# Record of longitudinal speed of sound, minimum optical phonon frequency and elastic constant C11 for crystals that contain cobalt

Runs in MACE 0.3.16 with MACE-MPA-0 gave the longitudinal speed of sound, minimum optical phonon frequency and elastic constant C11 of the 15 crystals that contain cobalt listed in the table.

| crystal | structure | longitudinal speed of sound (km/s) | min. optical phonon at Γ (cm⁻¹) | C11 (GPa) |
|---|---|---|---|---|
| CoIrRu | P3m1 | 5.9 | 99.30 | 584 |
| NbCo6W | P-6m2 | 6.0 | 107.07 | 419 |
| TaCo3Ru3W | P4mm | 5.8 | 107.08 | 384 |
| Co2P | antifluorite | 6.9 | 281.49 | 383 |
| CoCuRu | P3m1 | 5.6 | 105.48 | 353 |
| Co4Pd | I4/mmm | 5.8 | 101.42 | 328 |
| TaNb2AlCo8 | R3m | 5.7 | 41.66 | 325 |
| Ti2Co7Mo4 | R3m | 5.9 | 77.63 | 314 |
| TiTaNbCo9 | P4mm | 6.0 | 96.94 | 308 |
| CoNi2Cu2 | R3m | 5.5 | 75.18 | 300 |
| CoCu | WC type | 5.2 | 109.63 | 278 |
| ZrCo2 | cubic Laves | 5.2 | 104.89 | 215 |
| NbCo2Cu | P3m1 | 4.8 | 71.79 | 211 |
| AlCoNi | half-Heusler | 5.1 | 190.83 | 154 |
| ZnCo2Se4 | spinel | 4.7 | 96.05 | 129 |

Of the crystals in the table, Co2P had the highest longitudinal speed of sound (6.9 km/s) and ZnCo2Se4 the lowest longitudinal speed of sound (4.7 km/s). The table showed a tendency for the elastic constant C11 to be higher in crystals whose longitudinal speed of sound was higher. One case ran the other way: TiTaNbCo9, with the higher longitudinal speed of sound (6.0 km/s against 5.8 km/s for TaCo3Ru3W), had an elastic constant C11 of 308 GPa, lower than the 384 GPa of TaCo3Ru3W.